Table of band gap, electron affinity and ionisation energy, films that contain calcium

Calculations with LAK in VASP gave band gap, electron affinity and ionisation energy for 10 films that contain calcium. The results are listed below. The crystal structures were relaxed beforehand with r2SCAN, a different method.

| crystal | crystal structure | film | band gap (eV) | electron affinity (eV) | ionisation energy (eV) |
|---|---|---|---|---|---|
| CaCl2(010) | Pnnm | 19.2 Å | 5.890 | 2.34 | 8.2 |
| CaMoO4(001) | I4_1/a | 11.3 Å | 3.798 | 3.95 | 7.8 |
| CaSO4(100) | Cmcm | 3.5 Å | 5.751 | 1.75 | 7.5 |
| CaC2(110) | I4/mmm | 8.1 Å | 2.096 | 3.13 | 5.2 |
| SrCaTe2(110) | P4/mmm | 19.4 Å | 2.280 | 2.51 | 4.8 |
| CaCN2(11-20) | R-3m | 7.4 Å | 3.202 | 1.55 | 4.7 |
| CaCd2P2(11-20) | P-3m1 | 8.5 Å | 1.236 | 3.38 | 4.6 |
| CaZn2P2(11-20) | P-3m1 | 8.0 Å | 1.801 | 2.69 | 4.5 |
| CaGaGeH(11-20) | P3m1 | 6.2 Å | 0.496 | 3.73 | 4.2 |
| Ca2AuBi(110) | Heusler | 10.6 Å | 0.239 | 3.14 | 3.4 |

Crystals with a higher ionisation energy mostly have a larger band gap as well. Compare CaC2(110) and CaCN2(11-20). For CaC2(110), the ionisation energy is 5.2 eV, for CaCN2(11-20) it is 4.7 eV. So the ionisation energy of CaC2(110) is higher. But the band gap of CaC2(110), 2.096 eV, is smaller than that of CaCN2(11-20), 3.202 eV. CaCl2(010) has the largest band gap in the table, 5.890 eV. The smallest band gap belongs to Ca2AuBi(110), with 0.239 eV.